**Calculated density, volume per atom and net spin moment per atom for a set of crystals of space group R-3m**

Tabulated are calculated density, volume per atom and net spin moment per atom (PBEsol, VASP 6.6.1) for 11 crystals of space group R-3m.

```
crystal     density (g/cm³)  volume per atom (Å³)  net moment per atom (μB)
K3NaCuCl6              2.28                  27.6                     0.091
FeRu                  10.75                  12.1                     0.789
Co3Sn2S2               7.57                  15.0                     0.133
Li2Cr3TeO8             4.68                  10.8                     0.571
Li2Cr3SO8              3.99                   9.8                     0.571
NiO                    7.09                   8.7                     0.000
Li2Cr3SeO8             4.37                  10.2                     0.571
K2Ni3SbO8              4.76                  12.6                     0.214
TaNbCo4               11.58                  12.2                     0.104
Li2Ni3SbO8             5.18                  10.1                     0.214
CaNi4O8                4.39                  11.7                     0.140
```

Here the net spin moment per atom does not follow the volume per atom in any evident way. Despite similar volumes per atom, 12.1 Å³ and 12.2 Å³, the net spin moment per atom of FeRu (0.789 μB) differs clearly from that of TaNbCo4 (0.104 μB).